Computed minimum optical phonon frequency and density for crystals of space group P6_3/mmc

Here we summarize PET-OMAD-S+D3(BJ) calculations in UPET 0.3.1 of the minimum optical phonon frequency and density for 6 crystals of space group P6_3/mmc.

```json
[
  {"crystal": "ScN", "min. optical phonon at Γ (cm⁻¹)": 280, "density (g/cm³)": 3.81},
  {"crystal": "BaO", "min. optical phonon at Γ (cm⁻¹)": 69, "density (g/cm³)": 5.36},
  {"crystal": "GaCuO2", "min. optical phonon at Γ (cm⁻¹)": 45, "density (g/cm³)": 6.42},
  {"crystal": "WS2", "min. optical phonon at Γ (cm⁻¹)": 34, "density (g/cm³)": 8.30},
  {"crystal": "MoSe2", "min. optical phonon at Γ (cm⁻¹)": 34, "density (g/cm³)": 7.53},
  {"crystal": "WSe2", "min. optical phonon at Γ (cm⁻¹)": 30, "density (g/cm³)": 10.05}
]
```

Of all the crystals listed, WSe2 has the highest density (10.05 g/cm³) and ScN the lowest (3.81 g/cm³). The density and the minimum optical phonon frequency tend to move in opposite directions, so a higher density usually comes with a lower minimum optical phonon frequency.